# Table of lattice parameters a for crystals of space group P4/mbm that contain tin

For 10 crystals of space group P4/mbm that contain tin, the table gives the lattice parameters a. The values come from calculations with PBE, carried out in VASP. Unlike the other columns, the mean atomic mass requires no calculation beyond the formula.

```
crystal,mean atomic mass (u),a (Å)
Sr2TiSnO6,44,5.652
CsSnI3,126,8.756
Er2Fe2Sn,113,7.019
Sc2Au2Sn,121,7.656
Tm2Ni2Sn,115,7.291
Sc2Al2Sn,53,7.059
Ge2Sn3,100,8.021
SnPbO3,75,5.768
Sr2ZrSnO6,48,5.797
Sr2HfSnO6,57,5.777
```

Where the lattice parameter a is larger, the mean atomic mass is usually higher too. One exception is Sc2Al2Sn. Its lattice parameter a of 7.059 Å exceeds the 5.768 Å of SnPbO3, but its mean atomic mass (53 u) is lower than that of SnPbO3 (75 u).

Of the crystals in the table, 4 contain oxygen. Their lattice parameter a averages 5.748 Å, against 7.634 Å for the others. Similar lattice parameters a need not mean similar mean atomic masses. For Er2Fe2Sn and Sc2Al2Sn the lattice parameter a is 7.019 Å and 7.059 Å, while the mean atomic mass is 113 u and 53 u. The series Sr2TiSnO6 5.652 Å, Sr2ZrSnO6 5.797 Å, Sr2HfSnO6 5.777 Å replaces one element by its heavier homologues. The lattice parameter a shows no steady trend along it.